# Crystals of the Cu3Au type that contain zinc: elastic constant C12, lattice parameter a and Poisson's ratio

Below are elastic constant C12, lattice parameter a and Poisson's ratio for 7 crystals of the Cu3Au type that contain zinc, as obtained from calculations with MACE-MPA-0 in MACE 0.3.16.

```
crystal  C12 (GPa)  a (Å)  Poisson's ratio
VZn3        102.98  3.830           0.2815
ZnPt3       174.96  3.927           0.3535
Zn3Au        77.66  3.946           0.4010
TiZn3        92.54  3.930           0.2741
NbZn3       129.57  3.945           0.2769
Ti3Zn        90.49  4.013           0.3366
ZnNi3       139.61  3.580           0.3169
```

Lattice parameter a and elastic constant C12 tend to move in opposite directions here. Crystals with a larger lattice parameter a mostly show a lower elastic constant C12. ZnPt3 and VZn3 do not follow this tendency. ZnPt3 has the larger lattice parameter a (3.927 Å against 3.830 Å), but its elastic constant C12 is higher (174.96 GPa against 102.98 GPa). Ti3Zn has the largest lattice parameter a, at 4.013 Å. ZnNi3 has the smallest, at 3.580 Å. With almost equal lattice parameter a values, 3.927 Å for ZnPt3 and 3.930 Å for TiZn3, the two differ clearly in elastic constant C12: 174.96 GPa against 92.54 GPa.